# Maximum atomic spin moment, formation energy and lattice parameter a of crystals of space group P4_12_12

The maximum atomic spin moment, formation energy and lattice parameter a given below for 6 crystals of space group P4_12_12 were obtained from PBE+U calculations performed with VASP. We note that the mean atomic mass follows from the composition and was not computed.

| crystal | max. spin moment of an atom (μB) | formation energy (eV/atom) | a (Å) | mean atomic mass (u) |
|---|---|---|---|---|
| EuPt2SeS2 | 6.75 | -1.053 | 7.272 | 114 |
| EuPt2Se3 | 6.75 | -1.031 | 7.074 | 130 |
| EuPt2S3 | 6.74 | -1.164 | 6.821 | 106 |
| NaFeO2 | 4.13 | -1.816 | 5.674 | 28 |
| InCoO2 | 2.64 | -1.280 | 5.888 | 51 |
| VAgO2 | 1.89 | -1.533 | 5.859 | 48 |

The sequence of the crystals by formation energy follows that by mean atomic mass exactly.